The mean nearest-neighbour distance, bulk modulus, Poisson's ratio and Young's modulus tabulated here were calculated for 6 crystals of space group Pmm2. The calculations used PBEsol and were run in the unnamed code.

```
crystal     mean nearest-neighbour distance (Å)  bulk modulus (GPa)  Poisson's ratio  Young's modulus (GPa)
Ti3NbSi4                                   2.65              154.67           0.2598                 222.90
Ti3TaSi4                                   2.65              158.60           0.2554                 232.80
Ti3MoSi4                                   2.60              159.60           0.2864                 204.51
Ti3WSi4                                    2.61              164.04           0.3276                 169.72
TiTaMo2Si4                                 2.55              188.59           0.2916                 235.82
TiTaW2Si4                                  2.56              197.56           0.3014                 235.43
```

There is a general tendency for the mean nearest-neighbour distance to be smaller where the bulk modulus is higher, although the pattern is not strict. One departure from the trend involves Ti3WSi4 and Ti3MoSi4. The bulk modulus is 164.04 GPa for Ti3WSi4 and 159.60 GPa for Ti3MoSi4, whereas the mean nearest-neighbour distance is 2.61 Å and 2.60 Å respectively, so the mean nearest-neighbour distance of Ti3WSi4 is larger despite its higher bulk modulus.